I calculated the minimum direct gaps of 7 crystals of four elements with PBE in SIESTA 5.4.2 and list the results in the table below. Before these calculations, I relaxed the crystal structures with a different method, PBEsol. The column of mean atomic masses reflects only the composition given by each formula, not the calculations.

```
crystal      structure  minimum direct gap (eV)  mean atomic mass (u)
BaLa2ZrO6       P2_1/c                     2.52                  60.2
Na3Li3I2Cl4       P2/m                     3.13                  40.4
Zr2SiPbO8        I-4m2                     2.23                  45.5
TaNb2SbO10        P4mm                     0.97                  46.3
MgTaNbO6       P-42_1m                     2.40                  43.8
Mg2SiSnAs4         I-4                     1.15                  61.9
LuAl2BO6           R32                     3.57                  33.6
```

In general, the mean atomic mass is lower where the minimum direct gap is larger, although the trend is not strict. Compare BaLa2ZrO6 and Zr2SiPbO8. The minimum direct gap of BaLa2ZrO6 is larger (2.52 eV against 2.23 eV), but its mean atomic mass is higher (60.2 u against 45.5 u), contrary to the tendency. In terms of minimum direct gap, LuAl2BO6 (3.57 eV) and TaNb2SbO10 (0.97 eV) mark the two ends of the set. Some of these crystals exist only on paper, and calculations like mine do not show whether all of them can be made.